Calculations with PBEsol in GPAW 26.7.0 supplied the electron affinity, minimum direct gap and ionisation energy shown for the 11 films that contain oxygen in this table. Before these calculations, each structure was relaxed with HSE06.

```
crystal	crystal structure	film	electron affinity (eV)	minimum direct gap (eV)	ionisation energy (eV)
ZrGe2O6(10-11)	P-31m	12.4 Å	4.104	3.10	7.1
Li2O(311)	antifluorite	9.7 Å	1.270	3.10	4.2
TeO2(100)	P4_12_12	9.7 Å	2.496	2.81	5.3
SrTa2O6(11-20)	P-31m	5.3 Å	2.370	4.25	6.6
TiO2(101)	I4_1/amd	3.5 Å	4.788	3.33	7.8
HfGeO4(101)	I4_1/a	8.8 Å	2.909	3.39	6.2
BeO(101)	P4_2/mnm	7.0 Å	0.997	5.98	7.0
YTaO4(110)	C2/c	9.5 Å	1.659	3.73	5.4
ScVO4(101)	I4_1/a	13.2 Å	4.001	2.61	6.6
GaHO2(010)	Pnma	4.5 Å	5.397	2.98	8.3
TaGaO4(010)	P2/c	16.7 Å	4.448	3.10	7.5
```

As a rule, though with exceptions, a crystal whose ionisation energy is higher also has a larger electron affinity. Not every pair follows it, however. For BeO(101) the ionisation energy is 7.0 eV and for TeO2(100) it is 5.3 eV, so BeO(101) has the higher ionisation energy, but its electron affinity of 0.997 eV is smaller than the 2.496 eV found for TeO2(100). Of the crystals in the table, GaHO2(010) has the largest electron affinity, at 5.397 eV, and BeO(101) has the smallest, at 0.997 eV. A near match in ionisation energy (7.1 eV for ZrGe2O6(10-11), 7.0 eV for BeO(101)) does not carry over to the electron affinity, which is 4.104 eV for ZrGe2O6(10-11) and 0.997 eV for BeO(101).